Calculated distance to the site's neighbours, substitution energy and change in volume per atom of bismuth-doped crystals

All entries in the table below, the distance to the site's neighbours, substitution energy and change in volume per atom of 19 bismuth-doped crystals, are results of calculations with PET-OMAD-S performed in UPET.

```
crystal    crystal structure                                                             defect  mean distance to neighbours (Å)  substitution energy (eV)  change in volume (%)
MgCu4Sn                F-43m                                         Bi-doped, cell of 24 atoms                             2.97                      0.64                  1.64
CdPbSe2                 R-3m                                         Bi-doped, cell of 28 atoms                             2.96                      0.43                  0.00
ZrAs2                   Pnma                                         Bi-doped, cell of 24 atoms                             2.96                      1.24                  2.30
InAgSe2                 R-3m                                         Bi-doped, cell of 52 atoms                             2.94                      1.35                  1.08
CdTe                  P3_121                                         Bi-doped, cell of 24 atoms                             2.83                      1.37                  0.42
PdPtGe                    Pm                                         Bi-doped, cell of 27 atoms                             2.78                      1.52                  2.89
HfSnTe2S2               Imma                                         Bi-doped, cell of 24 atoms                             2.78                      0.70                 11.58
NiPdSiGe                  Pm                                         Bi-doped, cell of 32 atoms                             2.76                      1.35                  2.91
WSi2                  I4/mmm                                         Bi-doped, cell of 48 atoms                             2.74                      4.17                  2.11
Si2Ge3Sn                P3m1                                         Bi-doped, cell of 24 atoms                             2.74                      0.83                  3.92
Si2GeSn                P-4m2                                         Bi-doped, cell of 32 atoms                             2.71                      1.03                  2.38
Si3Ge4Sn                  Cm                                         Bi-doped, cell of 32 atoms                             2.70                      1.10                  2.51
Si3GeSn                   Cm                                         Bi-doped, cell of 30 atoms                             2.68                      0.93                  0.99
Si5Ge3                    Cm                                         Bi-doped, cell of 32 atoms                             2.66                      1.38                  2.24
LaScO3                  Pnma                                         Bi-doped, cell of 40 atoms                             2.55                      3.84                 -0.50
Zr2Hf2N3                 R3m                                         Bi-doped, cell of 28 atoms                             2.47                      6.50                  2.78
HfTiCN                 I-4m2                                         Bi-doped, cell of 32 atoms                             2.39                      7.57                  3.83
Si4GeC3                 Cmm2  Bi-doped, −3% biaxial strain in the (110) plane, cell of 32 atoms                             2.39                      3.60                  1.54
SiC                     P3m1                                         Bi-doped, cell of 40 atoms                             2.13                      5.38                  3.22
```

The distance to the site's neighbours spans a range from 2.13 Å for Bi-doped SiC to 2.97 Å for Bi-doped MgCu4Sn. There is a general tendency for the substitution energy to be lower where the distance to the site's neighbours is larger.

One exception is Bi-doped PdPtGe: its distance to the site's neighbours of 2.78 Å is larger than that of Bi-doped Si3GeSn (2.68 Å), but its substitution energy, 1.52 eV, is higher than the 0.93 eV of Bi-doped Si3GeSn. The pair of Bi-doped InAgSe2 and Bi-doped Si2Ge3Sn also runs against the trend. The distance to the site's neighbours of Bi-doped InAgSe2 is larger, at 2.94 Å compared with 2.74 Å for Bi-doped Si2Ge3Sn, but its substitution energy of 1.35 eV is higher than the 0.83 eV found for Bi-doped Si2Ge3Sn.